### Point defects in crystals that contain silicon: calculated distance to the site's neighbours and maximum gap near the Fermi level

The table below collects the distance to the site's neighbours and maximum gap near the Fermi level of 10 point defects in crystals that contain silicon, all of which were calculated at the PBEsol level with the unnamed code.

| crystal | crystal structure | defect | mean distance to neighbours (Å) | max. gap near the Fermi level (eV) |
|---|---|---|---|---|
| LuScSi2O7 | C2 | N-doped, cell of 33 atoms | 1.7019 | 3.43 |
| Th2SiGeO8 | I-4m2 | Al-doped, cell of 48 atoms | 1.7687 | 4.40 |
| SiO2 | C2 | 12.5% Sb | 1.9822 | 3.39 |
| Si3N4 | P31c | Pd-doped, cell of 28 atoms | 1.9837 | 2.11 |
| Si5SnC6 | Cm | Sb-doped, cell of 48 atoms | 2.0631 | 0.90 |
| SiC | R3m | 14.3% Sn | 2.0807 | 0.59 |
| Mg2SiO4 | spinel | As-doped, cell of 28 atoms | 2.1537 | 1.17 |
| Si2N2O | Cmc2_1 | 25% Sb | 2.4730 | 2.23 |
| BaSi2 | Pnma | Pd-doped, cell of 24 atoms | 2.5278 | 0.34 |
| Sr3SiO | Pnma | Ge-doped, cell of 40 atoms | 3.3400 | 0.28 |

Of the crystals in the table, Ge-doped Sr3SiO has the largest distance to the site's neighbours, at 3.3400 Å, while N-doped LuScSi2O7 has the smallest, at 1.7019 Å. The data suggest that the maximum gap near the Fermi level is generally smaller in crystals whose distance to the site's neighbours is larger. One pair that goes against it is Si2N2O with 25% Sb and Sb-doped Si5SnC6. Although Si2N2O with 25% Sb has the larger distance to the site's neighbours, 2.4730 Å compared with 2.0631 Å, its maximum gap near the Fermi level of 2.23 eV is larger than the 0.90 eV of Sb-doped Si5SnC6.